Minimum optical phonon frequency and lattice parameter a across crystals of space group P3m1 that contain tellurium

Each row is one of 8 crystals of space group P3m1 that contain tellurium, with its calculated minimum optical phonon frequency and lattice parameter a. The method was PBE, and the program was SIESTA 5.4.2.

```
crystal,min. optical phonon at Γ (cm⁻¹),a (Å)
Pb2TeSe,28,5.3919
HgZnTe2,19,4.5839
ZnCdTe2,29,4.5525
Cd2TeSe,32,4.5423
Hg2TeSe,31,4.5388
AlCuTe2,31,4.3248
Zn2TeSe,46,4.2168
NiPdTeSe,78,3.9921
```

- No crystal in the table exceeds Pb2TeSe in lattice parameter a, at 5.3919 Å. None falls below NiPdTeSe, at 3.9921 Å.
- Where the minimum optical phonon frequency is higher, the lattice parameter a is mostly smaller.
- Cd2TeSe breaks the tendency. With 32 cm⁻¹, its minimum optical phonon frequency is higher than the 31 cm⁻¹ of AlCuTe2. Its lattice parameter a of 4.5423 Å is larger than the 4.3248 Å of AlCuTe2.